## Calculated effective hole mass, volume per atom, effective electron mass and density of crystals of space group Pm

The table lists the effective hole mass, volume per atom, effective electron mass and density of 14 crystals of space group Pm. All values were calculated with PBE+D3(BJ) in VASP.

```
crystal        hole mass (mₑ)  volume per atom (Å³)  electron mass (mₑ)  density (g/cm³)
W3MoTe2Se5S             0.992                 20.72                0.61            8.882
W3MoTe2Se4S2            0.915                 20.31                0.56            8.738
TaReS4                  0.742                 17.61                0.65            7.786
Mo4Te3Se2S3             1.404                 20.55                0.54            6.874
Bi2Sb2Te2Se3S           0.178                 28.75                0.15            6.848
Bi2Sb6Te6Se5S           0.154                 29.09                0.12            6.682
Mo4Te3SeS4              1.276                 20.56                0.67            6.554
ScSb3Te4Se2             0.135                 28.97                0.27            6.182
PtSn3Se3S5              0.573                 22.29                0.57            5.888
Sc2SbAsTe2Se4           0.191                 25.16                0.55            5.660
Sb8Te5S7                0.437                 27.12                0.28            5.623
Ga3InSe4                0.168                 25.56                0.09            5.196
Ga4In4Se7S              0.160                 26.52                0.09            5.177
Sb8SeS11                1.013                 23.65                0.48            4.934
```

Crystals with a larger volume per atom mostly have a smaller effective hole mass. An exception is Mo4Te3SeS4. Its volume per atom of 20.56 Å³ is larger than the 17.61 Å³ of TaReS4. Its effective hole mass of 1.276 mₑ is larger than the 0.742 mₑ of TaReS4. Compare Bi2Sb2Te2Se3S with Ga4In4Se7S. The volume per atom is 28.75 Å³ for Bi2Sb2Te2Se3S and 26.52 Å³ for Ga4In4Se7S. Bi2Sb2Te2Se3S thus has the larger volume per atom. Its effective hole mass is nevertheless larger, with 0.178 mₑ versus 0.160 mₑ. This is another exception. Group the crystals by whether they contain molybdenum. There are 4 that do, with a mean effective hole mass of 1.147 mₑ. The others have a mean effective hole mass of 0.375 mₑ. Mo4Te3Se2S3 has the largest effective hole mass, with 1.404 mₑ. ScSb3Te4Se2 has the smallest, with 0.135 mₑ.